Data for films that contain gallium: mean nearest-neighbour distance, density of states near the Fermi level, surface energy and work function

I used VASP with PBEsol to calculate the mean nearest-neighbour distance, density of states near the Fermi level, surface energy and work function of 14 films that contain gallium. The table collects the results.

| crystal | crystal structure | film | mean nearest-neighbour distance (Å) | DOS within 0.2 eV of the Fermi level (states/eV per atom) | surface energy (J/m²) | work function (eV) |
|---|---|---|---|---|---|---|
| VGaSb(0001) | P3_112 | 4.6 Å | 2.514 | 0.6 | 0.9 | 4.26 |
| GaAlSb2(010) | Cm | 8.3 Å | 2.714 | 0.4 | 0.6 | 4.55 |
| HfGa2(001) | I4_1/amd | 18.9 Å | 2.761 | 0.3 | 1.5 | 3.99 |
| GaNi2Sb(100) | Pmn2_1 | 3.6 Å | 2.388 | 0.8 | 1.2 | 4.52 |
| ZrGaCo2(110) | Heusler | 4.2 Å | 2.404 | 0.7 | 1.8 | 3.93 |
| Zr3Ga2(100) | P4/mbm | 3.6 Å | 2.770 | 1.6 | 2.2 | 3.88 |
| GaInSb2(010) | Cm | 8.6 Å | 2.786 | 0.3 | 0.5 | 4.36 |
| Ti3Al2Ga(100) | C2/m | 16.9 Å | 2.752 | 1.0 | 2.3 | 4.02 |
| AlGaRu2(110) | P4/mmm | 6.3 Å | 2.551 | 1.0 | 2.2 | 4.78 |
| Ti2AlGa(110) | Pmmm | 9.2 Å | 2.742 | 1.1 | 1.8 | 4.37 |
| GaSbP6(11-20) | R3m | 18.2 Å | 2.302 | 0.2 | 0.4 | 4.86 |
| GaNi2Bi(010) | Pmc2_1 | 18.0 Å | 2.432 | 0.4 | 0.8 | 4.29 |
| GaAu(001) | Pnma | 6.3 Å | 2.572 | 0.3 | 1.0 | 4.13 |
| ScTaAlGa(110) | Pmm2 | 4.7 Å | 2.731 | 1.0 | 1.6 | 4.02 |

The density of states near the Fermi level ranges from 0.2 states/eV per atom for GaSbP6(11-20) to 1.6 states/eV per atom for Zr3Ga2(100). As a rule, the density of states near the Fermi level and the surface energy rise together in this table, though not in every case. I note VGaSb(0001) and HfGa2(001) as one departure from the rule. The density of states near the Fermi level of VGaSb(0001) (0.6 states/eV per atom) is higher than that of HfGa2(001) (0.3 states/eV per atom), and still its surface energy, 0.9 J/m², is lower than 1.5 J/m². I find another exception in GaAlSb2(010) versus GaAu(001). The density of states near the Fermi level is higher for GaAlSb2(010), 0.4 states/eV per atom against 0.3 states/eV per atom, but the surface energy of GaAlSb2(010) (0.6 J/m²) is lower than that of GaAu(001) (1.0 J/m²). A mean density of states near the Fermi level of 0.5 states/eV per atom is found for the 5 crystals that contain antimony, against 0.8 states/eV per atom for the remaining ones.